Calculations with PBEsol in the unnamed code give the density of states near the Fermi level and volume per atom for the 14 crystals that contain copper in the table below.

| crystal | structure | DOS within 0.2 eV of the Fermi level (states/eV per atom) | volume per atom (Å³) |
|---|---|---|---|
| YCu2 | Imma | 0.6 | 17.126 |
| Cu2PdSn | P-6m2 | 0.5 | 16.421 |
| TaAl6Cu | P4/mmm | 0.5 | 15.229 |
| SrCu2Ge2 | I4/mmm | 0.3 | 17.976 |
| NiCu2Sn | Heusler | 0.4 | 13.339 |
| VCu3 | Pmmn | 0.5 | 11.759 |
| Ti2CuAuSi4 | P-4m2 | 0.5 | 14.175 |
| InCuO2 | P3m1 | 0.4 | 13.578 |
| Al4Co2CuRu | I4/mmm | 0.4 | 12.147 |
| Al3Cu | Cmmm | 0.3 | 14.702 |
| KCuSbO3 | Imm2 | 0.2 | 13.685 |
| Al5Cu | Pmmm | 0.3 | 15.203 |
| InCuTe2 | R3m | 0.1 | 29.435 |
| Al6Cu | R-3 | 0.4 | 15.382 |

In this table, the volume per atom and the density of states near the Fermi level show no clear relation to each other. The volume per atom ranges from 11.759 Å³ for VCu3 up to 29.435 Å³ for InCuTe2.